## Density, volume per atom and density of states near the Fermi level of crystals that contain vanadium

For 14 crystals that contain vanadium the table gives density, volume per atom and density of states near the Fermi level, each value calculated at the PBEsol level with Quantum ESPRESSO.

```
crystal    structure  density (g/cm³)  volume per atom (Å³)  DOS within 0.2 eV of the Fermi level (states/eV per atom)
NbVO4           Imm2            3.278                 17.55                                                      0.249
VMoO5           I4mm            3.312                 16.25                                                      0.287
V2FeO6          C2/m            3.713                 12.61                                                      0.479
ZrTi2VSi4       Pmm2            4.850                 14.99                                                      0.565
ZrTiVSi3        Amm2            5.023                 15.11                                                      0.473
VAlSe3           R32            5.277                 19.81                                                      0.547
VAs2          P6_222            7.369                 15.08                                                      0.752
Nb3VC2N2          Cm            7.590                 10.44                                                      0.571
HfTi2V2N5       Immm            7.838                  9.45                                                      0.625
VCrMo2N4       P-6m2            8.166                  8.92                                                      0.460
HfV3            Cmmm            9.176                 14.99                                                      1.526
V3Au           Pm-3n           10.470                 13.87                                                      1.757
ZrHf2VN4        P3m1           10.718                 10.75                                                      0.499
VW              Cmmm           13.611                 14.32                                                      0.901
```

V3Au comes out with the highest density of states near the Fermi level in the table, 1.757 states/eV per atom, while NbVO4 has the lowest, 0.249 states/eV per atom. Looking across the table, a higher density tends to come with a higher density of states near the Fermi level. Compare VCrMo2N4 with ZrTi2VSi4. The density is higher for VCrMo2N4 (8.166 g/cm³ against 4.850 g/cm³), but the density of states near the Fermi level of VCrMo2N4 is lower (0.460 states/eV per atom against 0.565 states/eV per atom). Averaged over the 3 crystals that contain oxygen, the density of states near the Fermi level is 0.338 states/eV per atom. For the remaining ones it is 0.789 states/eV per atom.